### Density, formation energy and lattice parameter a of crystals of space group Pm-3m that contain carbon

Listed: density, formation energy and lattice parameter a of 14 crystals of space group Pm-3m that contain carbon, computed with r2SCAN in the unnamed plane-wave code. No calculation was needed for the mean atomic mass, which follows directly from the formula.

```
crystal,density (g/cm³),formation energy (eV/atom),a (Å),mean atomic mass (u)
Sc3AlC,3.163,-0.74,4.5024,34.8
Ti3AlC,4.190,-0.70,4.1670,36.5
Nb4C3N,7.869,-0.80,4.4643,52.7
Ti3InC,5.927,-0.68,4.2314,54.1
Zr3TaC4,8.356,-0.99,4.6399,62.8
TaNb3C4,9.399,-0.71,4.4764,63.5
HfNb3CN3,9.582,-1.21,4.4580,63.9
TiTa3C4,12.178,-0.87,4.4326,79.8
Ta3VC4,12.473,-0.67,4.4045,80.2
GaCd3C,7.089,0.75,4.6127,83.8
Ta3NbC4,12.734,-0.72,4.4676,85.5
Hf4C3N,12.935,-1.39,4.6117,95.5
Pr3GaC,6.569,-0.44,5.0334,100.9
Ir4C,19.627,0.69,4.0426,156.2
```

Of all entries, Pr3GaC has the largest lattice parameter a (5.0334 Å) and Ir4C the smallest (4.0426 Å). The lattice parameter a and the density appear unrelated here.

The mean lattice parameter a is 4.2770 Å for the 3 crystals that contain titanium and 4.5194 Å for all others. A close match in lattice parameter a is found for Sc3AlC and Ta3NbC4, at 4.5024 Å and 4.4676 Å. In density they are clearly apart, at 3.163 g/cm³ and 12.734 g/cm³.